## Shear modulus, mean nearest-neighbour distance and transverse speed of sound in a set of crystals of space group Pm

The values in the following table are shear modulus, mean nearest-neighbour distance and transverse speed of sound for 9 crystals of space group Pm, all computed with PET-OMat-S in UPET 0.3.1.

| crystal | shear modulus (GPa) | mean nearest-neighbour distance (Å) | transverse speed of sound (km/s) |
|---|---|---|---|
| Zn5HgTe6 | 18.68 | 2.689 | 1.79 |
| Al4NiCuRhRu | 73.39 | 2.544 | 3.27 |
| Al4Ga2Sb3P3 | 33.44 | 2.481 | 2.94 |
| Pt2Ir2Si3Ge | 75.42 | 2.429 | 2.44 |
| VCoPt2Si4 | 64.78 | 2.405 | 2.69 |
| VCo8Si2Ge | 96.03 | 2.342 | 3.42 |
| Zr2Hf4C5N | 170.05 | 2.310 | 3.99 |
| Hf2Nb2CN3 | 146.84 | 2.214 | 3.70 |
| HfTiN | 117.47 | 2.147 | 3.51 |

In most pairs of crystals, the one with the higher shear modulus has the smaller mean nearest-neighbour distance. Zr2Hf4C5N and HfTiN go against this tendency. Zr2Hf4C5N has the higher shear modulus (170.05 GPa against 117.47 GPa), yet its mean nearest-neighbour distance is larger (2.310 Å against 2.147 Å). The largest mean nearest-neighbour distance in the table belongs to Zn5HgTe6 (2.689 Å), the smallest to HfTiN (2.147 Å).

The calculations do not establish that each of these crystals can be made. Some of them are, for now, only on paper.